**Table of maximum gap near the Fermi level and distance to the site's neighbours for a set of point defects in crystals that contain oxygen**

This table brings together the maximum gap near the Fermi level and distance to the site's neighbours of 6 point defects in crystals that contain oxygen. The numbers come from calculations with AM05 in VASP.

\begin{tabular}{lrrrr}
\hline
crystal & crystal structure & defect & max. gap near the Fermi level (eV) & mean distance to neighbours (Å) \\
\hline
ZrO2 & P4\_2/nmc & La-doped, cell of 24 atoms & 4.1 & 2.3794 \\
CsAlO2 & Fd-3m & N-doped, cell of 32 atoms & 3.5 & 1.8455 \\
ZnO & rock salt & 12.5\% Y & 0.7 & 2.2462 \\
TiSiO4 & Cmmm & 12.5\% F & 1.5 & 2.0626 \\
SiSn6O8 & F-43m & 16.7\% Ge & 1.6 & 1.8810 \\
AlBiO3 & R3c & In-doped, cell of 40 atoms & 2.8 & 2.1133 \\
\hline
\end{tabular}

La-doped ZrO2 stands out with the largest distance to the site's neighbours in the table (2.3794 Å), and N-doped CsAlO2 has the smallest distance to the site's neighbours (1.8455 Å). Across this set, knowing the maximum gap near the Fermi level of a crystal says little about its distance to the site's neighbours.